### Calculated surface energy, band gap and electron affinity of films that contain oxygen

The table below lists the surface energy, band gap and electron affinity of 7 films that contain oxygen. All values were calculated with WC in SIESTA 5.4.2.

| crystal | crystal structure | film | surface energy (J/m²) | band gap (eV) | electron affinity (eV) |
|---|---|---|---|---|---|
| LaVO4(100) | I4_1/amd | 3.8 Å | 0.539 | 3.419 | 3.270 |
| WPbO4(001) | I4_1/a | 11.9 Å | 0.323 | 2.926 | 4.052 |
| GeO2(0001) | P3_121 | 9.4 Å | 1.014 | 2.618 | 5.452 |
| In2O3(0001) | R-3c | 7.3 Å | 1.157 | 1.715 | 5.528 |
| Ag2O(111) | Pn-3m | 5.4 Å | 0.680 | 0.686 | 4.666 |
| Rh2O3(0001) | R-3c | 9.4 Å | 1.615 | 0.410 | 4.466 |
| SnO2(001) | rutile | 4.8 Å | 2.128 | 0.243 | 5.908 |

- The highest surface energy in the table is found for SnO2(001) (2.128 J/m²), and the lowest surface energy for WPbO4(001) (0.323 J/m²).
- A higher surface energy mostly goes with a smaller band gap in this table, but not in every case.
- Not all crystals follow the trend, as LaVO4(100) and WPbO4(001) show. The surface energy is higher for LaVO4(100) (0.539 J/m² versus 0.323 J/m²), but the band gap of LaVO4(100), 3.419 eV, is larger than that of WPbO4(001), 2.926 eV.